This table gives calculated density, minimum optical phonon frequency and band gap for 12 crystals of space group Cm. All values come from PBEsol calculations that we run in the unnamed code.

| crystal | density (g/cm³) | min. optical phonon at Γ (cm⁻¹) | band gap (eV) |
|---|---|---|---|
| Sc2Al3BN6 | 3.3 | 151 | 1.8 |
| AlGa3As2P2 | 4.3 | 64 | 1.2 |
| MgCu2SiSe3S | 4.5 | 57 | 1.0 |
| YSc2AlN4 | 4.8 | 179 | 0.3 |
| MgZn2Te2Se | 4.9 | 33 | 0.9 |
| Zn2CdTe2S | 5.5 | 42 | 0.7 |
| TaAl2SbO8 | 5.7 | 102 | 2.9 |
| Ge6Te2Se3S | 5.8 | 41 | 0.3 |
| ScGa2In3N6 | 6.1 | 87 | 0.8 |
| InBN2 | 6.3 | 83 | 0.9 |
| ZnCdHg4Se6 | 7.3 | 23 | 0.0 |
| Co4SiGe3 | 8.0 | 123 | 0.0 |

The minimum optical phonon frequency does not follow the band gap in any clear way here.